Below are 9 crystals of space group P4/mmm that contain iridium. Their degree of spin polarisation near the Fermi level and maximum atomic spin moment were computed at the PBEsol level with GPAW 26.7.0. The mean atomic masses require no calculation. They are taken from the formulas.

```
crystal     mean atomic mass (u)  degree of spin polarisation (%)  max. spin moment of an atom (μB)
Al4Co2NiIr                    60                             32.4                             0.403
Al3Co2Ir                      65                             19.9                             0.144
Sr2Ir2O5                      71                             16.2                             0.529
Co2NiCu4Ir                    78                             56.1                             1.625
AlFe2Ir                       83                              8.8                             1.948
Ga3Co2Ir                      87                             25.4                             0.320
Co2AgIr                      104                             53.1                             1.827
Mn2AuIr                      125                              3.5                             3.108
Co2NiPt4Ir                   144                             48.2                             1.677
```

For Co2NiCu4Ir the degree of spin polarisation near the Fermi level is 56.1 %, the highest value in the table. For Mn2AuIr it is 3.5 %, the lowest value. Sorting by the degree of spin polarisation near the Fermi level does not put the maximum atomic spin moment in any clear order. The two quantities appear unrelated here. Of the crystals in the table, 6 contain cobalt. Their average degree of spin polarisation near the Fermi level is 39.2 %. For the remaining crystals the average is 9.5 %.